### Computed distance to the site's neighbours, change in volume per atom and density of states near the Fermi level for point defects in crystals that contain titanium

For 9 point defects in crystals that contain titanium we calculated the distance to the site's neighbours, change in volume per atom and density of states near the Fermi level with r2SCAN+D3(BJ), using the unnamed code. The results are collected in the table below.

| crystal | crystal structure | defect | mean distance to neighbours (Å) | change in volume (%) | DOS within 0.4 eV of the Fermi level (states/eV per atom) |
|---|---|---|---|---|---|
| Ti2GaC | P6_3/mmc | 12.5% Si | 2.303 | 3.383 | 0.392 |
| TiNbB2 | Amm2 | Ta-doped, cell of 28 atoms | 2.411 | 0.460 | 0.344 |
| TiPt2SnSe8 | P3m1 | Ga-doped, cell of 48 atoms | 2.595 | −2.478 | 0.258 |
| TiNbSe | P4/nmm | Te-doped, cell of 24 atoms | 2.803 | 2.281 | 0.604 |
| TiNbAl6 | C2/m | Ge-doped, cell of 24 atoms | 2.808 | −0.411 | 0.252 |
| Hf2TiTaSe8 | C2/m | Te-doped, cell of 36 atoms | 2.820 | 1.177 | 0.351 |
| Ti3Ta3Cu2Ru4 | P-3m1 | 8.33% Sc | 2.888 | 0.505 | 0.492 |
| TiTe2 | CdI2 type | Bi-doped, cell of 27 atoms | 3.004 | 4.375 | 0.420 |
| Ti2In5 | P4/mbm | 12.5% Zr | 3.039 | 1.364 | 0.610 |

The density of states near the Fermi level and the change in volume per atom broadly increase together across the table. The comparison of Ti2In5 with 12.5% Zr with Bi-doped TiTe2 runs counter to this trend. Although Ti2In5 with 12.5% Zr has the higher density of states near the Fermi level of the two (0.610 states/eV per atom against 0.420 states/eV per atom), its change in volume per atom is smaller (1.364 % against 4.375 %).